This brief covers 11 crystals of space group Cm that contain oxygen. The band gaps in the table come from my LDA calculations in Quantum ESPRESSO. The crystal structures were relaxed beforehand with r2SCAN. The mean atomic mass needs no calculation. It is fixed by the formula.

| crystal | mean atomic mass (u) | band gap (eV) |
|---|---|---|
| Si2GeO6 | 25.0 | 4.2 |
| Zr2Si2SO7 | 31.9 | 2.7 |
| ZrHfNb2O8 | 48.6 | 0.0 |
| TiRuW2O8 | 53.7 | 0.0 |
| Ga3InO6 | 42.0 | 1.6 |
| Mg2SiGeO6 | 24.5 | 0.7 |
| BaCaZrNbO6 | 45.8 | 0.0 |
| ZrHfTi2O8 | 41.1 | 2.6 |
| Sc3InO6 | 34.6 | 3.4 |
| ZrSi2Ge4SnO16 | 33.9 | 2.1 |
| TiVW2O8 | 49.5 | 0.0 |

Crystals with a larger band gap mostly have a lower mean atomic mass, though not in every case. Compare Sc3InO6 with Mg2SiGeO6: Sc3InO6 has the larger band gap (3.4 eV versus 0.7 eV), but a mean atomic mass (34.6 u) that is higher than that of Mg2SiGeO6 (24.5 u). Mean band gap: 2.4 eV for the 4 crystals that contain silicon, 1.1 eV for all others.